# Calculated change in volume per atom and density of states near the Fermi level of point defects in crystals that contain molybdenum

All of the numbers in the following table come from calculations with BEEF-vdW, run in VASP 6.6.1. They give the change in volume per atom and density of states near the Fermi level of 6 point defects in crystals that contain molybdenum.

| crystal | crystal structure | defect | change in volume (%) | DOS within 0.4 eV of the Fermi level (states/eV per atom) |
|---|---|---|---|---|
| MoB2 | P6/mmm | 5.56% Nb | 0.3 | 0.5 |
| Mo3B2 | P4/mbm | Nb-doped, cell of 30 atoms | 0.6 | 0.5 |
| Mo | bcc | Ti-doped, cell of 32 atoms | −0.1 | 0.7 |
| Mo2C | Pbcn | 25% Si | 8.7 | 0.7 |
| MoN | P6_3/mmc | Fe-doped, cell of 32 atoms | −0.5 | 0.4 |
| TiNb2Mo3 | P4/mmm | Cr-doped, cell of 24 atoms | −1.5 | 1.0 |

For these crystals, the change in volume per atom varies without any clear link to the density of states near the Fermi level. Of all the crystals listed, Mo2C with 25% Si has the largest change in volume per atom (8.7 %) and Cr-doped TiNb2Mo3 the smallest (−1.5 %).